### Crystals that contain scandium: minimum direct gaps

Below are calculated minimum direct gaps for 8 crystals that contain scandium. Method: PBEsol+SOC, program: GPAW 26.7.0. Structures: relaxed earlier with r2SCAN, then used as they were. No calculation is behind the mean atomic mass. It is read off the formula.

| crystal | minimum direct gap (eV) | mean atomic mass (u) |
|---|---|---|
| Sc3AlN4 (Cmmm) | 0.19 | 27.2 |
| Sc3InN4 (Cmmm) | 0.72 | 38.2 |
| ScInS2 (R-3m) | 1.23 | 56.0 |
| ScGaN2 (P3m1) | 2.23 | 35.7 |
| NaScS2 (R-3m) | 2.34 | 33.0 |
| KScS2 (R-3m) | 2.37 | 37.0 |
| YScGa2N4 (I-4) | 2.59 | 41.2 |
| ScAl2GaO6 (P-3m1) | 3.40 | 26.5 |

ScAl2GaO6 has the largest minimum direct gap in the table at 3.40 eV, and Sc3AlN4 the smallest at 0.19 eV. Within this table, knowing the mean atomic mass doesn't help much in guessing the minimum direct gap. The 3 crystals that contain gallium have a mean minimum direct gap of 2.74 eV, the others one of 1.37 eV.